For 6 crystals that contain gold, the table gives the elastic constant C12, density of states near the Fermi level and Fermi velocity as calculated with PBE+D3(BJ) in CP2K.

```
crystal                C12 (GPa)  DOS within 0.2 eV of the Fermi level (states/eV per atom)  mean Fermi velocity (×10⁵ m/s)
InAuSb2 (R3m)                 50                                                        0.6                             6.0
MgAuSn (half-Heusler)         57                                                        0.3                            10.6
AuSn (NiAs type)              79                                                        0.3                            11.4
SrAu2 (P6/mmm)                88                                                        0.3                             8.2
CdAu (CsCl type)             112                                                        0.2                            15.0
ZnAu (CsCl type)             136                                                        0.2                            14.5
```

ZnAu has the highest elastic constant C12 in the table, 136 GPa, and InAuSb2 the lowest, 50 GPa. A higher density of states near the Fermi level mostly goes with a lower elastic constant C12 in this table.